**Calculated minimum optical phonon frequency and band gap of crystals that contain indium**

This table collects calculated minimum optical phonon frequency and band gap for 7 crystals that contain indium, obtained with revPBE+D3(BJ) in VASP.

| crystal | min. optical phonon at Γ (cm⁻¹) | band gap (eV) |
|---|---|---|
| GaInP2 (P-4m2) | 74 | 1.1 |
| AlInSbP (Pmm2) | 59 | 0.4 |
| GaInN2 (P-4m2) | 141 | 0.3 |
| InCuO2 (P6_3/mmc) | 32 | 0.3 |
| GaInAs2 (P-4m2) | 51 | 0.0 |
| NaIn2 (cubic Laves) | 13 | 0.0 |
| AlInBiP (Pmm2) | 16 | 0.0 |

In general, the band gap is larger where the minimum optical phonon frequency is higher. GaInN2 and AlInSbP are one exception to this tendency: GaInN2 has the higher minimum optical phonon frequency (141 cm⁻¹ against 59 cm⁻¹), yet its band gap is smaller (0.3 eV against 0.4 eV). The series GaInN2 141 cm⁻¹, GaInP2 74 cm⁻¹, GaInAs2 51 cm⁻¹ shows a minimum optical phonon frequency that falls with every step down the group. Averaged over the 3 crystals that contain gallium, the minimum optical phonon frequency is 89 cm⁻¹. The remaining crystals average 30 cm⁻¹. Among these crystals, the minimum optical phonon frequency is highest for GaInN2 (141 cm⁻¹) and lowest for NaIn2 (13 cm⁻¹).